## Values of maximum atomic spin moment and gap between filled and empty levels across point defects in crystals that contain bismuth

Calculations with r2SCAN in VASP 6.6.1 give the maximum atomic spin moment and gap between filled and empty levels of 9 point defects in crystals that contain bismuth, collected in the table.

\begin{tabular}{lrrrr}
\hline
crystal & crystal structure & defect & max. spin moment of an atom (μB) & gap between filled and empty levels (eV) \\
\hline
GeSnBi4Se8 & – & 12.5\% Pb, sheet & 0.1 & 0.000 \\
BiTeI & – & 25\% Si, sheet & 0.2 & 0.721 \\
ScBiO3 & R3c & Pb-doped, cell of 30 atoms & 0.2 & 0.375 \\
BiVO4 & I4\_1/amd & Si-doped, cell of 36 atoms & 0.9 & 0.908 \\
MoBiF6 & R-3 & Bi-on-Mo antisite, cell of 32 atoms & 2.6 & 2.321 \\
Bi2SeO2 & I4/mmm & 3.85\% Ru & 3.5 & 0.643 \\
ScFeBi2O6 & R3 & 16.7\% Cl & 3.6 & 0.434 \\
BiFeO3 & R3c & Pd-doped, cell of 30 atoms & 4.0 & 0.000 \\
AlFeBi2O6 & R3 & Ti-doped, cell of 40 atoms & 4.1 & 0.000 \\
\hline
\end{tabular}

The maximum atomic spin moment and the gap between filled and empty levels show no clear relation in this table. For the 3 crystals that contain iron, the gap between filled and empty levels averages 0.145 eV, compared with 0.828 eV for the rest.